# Table of band gaps, crystals that contain phosphorus

Calculations with B3LYP in PySCF were carried out for 12 crystals that contain phosphorus. The table gives the resulting band gaps. Structural relaxation was carried out separately, with PBEsol, before the present calculations. The mean atomic mass is derived from the formula alone and does not come from the calculations.

| crystal | structure | mean atomic mass (u) | band gap (eV) |
|---|---|---|---|
| BP | zinc blende | 20.89 | 2.8 |
| BP | wurtzite | 20.89 | 2.5 |
| Al2PN | P3m1 | 24.74 | 0.8 |
| AlP | zinc blende | 28.98 | 3.1 |
| B4SbP3 | P-43m | 32.24 | 2.4 |
| Al4AsP3 | P-43m | 34.47 | 2.8 |
| Al3InP4 | P-43m | 39.96 | 3.2 |
| GaP | zinc blende | 50.35 | 2.9 |
| AlInP2 | P3m1 | 50.94 | 2.7 |
| Al2InAs2P | I-4m2 | 58.27 | 2.5 |
| Al4Sb3P | P-43m | 63.02 | 2.1 |
| InP | wurtzite | 72.90 | 1.8 |

No clear relation between the mean atomic mass and the band gap is apparent in this table. Along BP (zinc blende) 2.8 eV, AlP 3.1 eV, GaP 2.9 eV, where a single element moves down its group, the band gap rises at some steps and falls at others.